**Table of minimum direct gap and density for crystals of three elements**

r2SCAN+rVV10 calculations in VASP 6.6.1 gave the minimum direct gap and density listed here for 11 crystals of three elements. The mean atomic mass was not calculated but followed from the formula.

```
crystal,minimum direct gap (eV),mean atomic mass (u),density (g/cm³)
AlBN2 (Amm2),3.7,16,2.6
HfTiO4 (F-43m),4.6,48,3.0
GaAlN2 (P3m1),3.4,31,4.8
SrTiO3 (R3m),2.6,37,5.1
Y2Ge2O5 (P-3m1),1.0,45,5.1
Cu4SO (P-43m),1.4,50,5.3
Ge4TeSe3 (Pm),1.0,82,5.5
LaScO3 (P3m1),4.2,46,5.6
VBiC2 (R3m),0.9,71,6.8
WGeO4 (Pnna),1.5,53,6.9
W4Se7S (Cm),1.4,110,8.9
```

Of the crystals listed, W4Se7S had the highest density, 8.9 g/cm³, and AlBN2 the lowest density, 2.6 g/cm³. In most pairs of crystals, the one with the higher mean atomic mass also had the higher density. The comparison of HfTiO4 with SrTiO3 ran the other way. With 48 u against 37 u, HfTiO4 had the higher mean atomic mass, yet its density of 3.0 g/cm³ was lower than the 5.1 g/cm³ of SrTiO3. Even though its atoms were heavier, HfTiO4 was less dense than SrTiO3. The reason was the larger volume per atom of HfTiO4, 26.890 Å³ compared with 11.917 Å³, since density equals mean atomic mass over volume per atom.